Calculated with PBEsol in the unnamed code: density of states near the Fermi level and formation energy for 9 crystals of space group P4mm. The mean atomic mass is fixed by the formula and is not a result of the runs.

| crystal | DOS within 0.2 eV of the Fermi level (states/eV per atom) | formation energy (eV/atom) | mean atomic mass (u) |
|---|---|---|---|
| Al3Ni2Cu3 | 0.40 | -0.22 | 48.62 |
| FeCo2Ni3 | 1.09 | 0.00 | 58.30 |
| VPbO3 | 0.35 | -1.91 | 61.23 |
| Ni2Pd2SiGe | 0.15 | -0.62 | 71.82 |
| Al3NiPtRu | 0.30 | -0.80 | 72.63 |
| FeNi3Pd2 | 1.35 | 0.02 | 74.13 |
| Ni3Ag3Sn2 | 0.61 | -0.05 | 92.14 |
| Mn3In2Re3C2 | 0.95 | 0.22 | 97.71 |
| TiAgRuW | 0.56 | 0.03 | 110.16 |

Formation energy tends to be higher where density of states near the Fermi level is higher. One exception: the density of states near the Fermi level of FeCo2Ni3 is higher than that of TiAgRuW, 1.09 states/eV per atom against 0.56 states/eV per atom, yet its formation energy, 0.00 eV/atom, is lower than 0.03 eV/atom. Likewise, VPbO3 has a higher density of states near the Fermi level than Ni2Pd2SiGe (0.35 states/eV per atom vs. 0.15 states/eV per atom) but a lower formation energy (-1.91 eV/atom vs. -0.62 eV/atom). FeNi3Pd2 has the highest density of states near the Fermi level at 1.35 states/eV per atom. Ni2Pd2SiGe has the lowest density of states near the Fermi level at 0.15 states/eV per atom.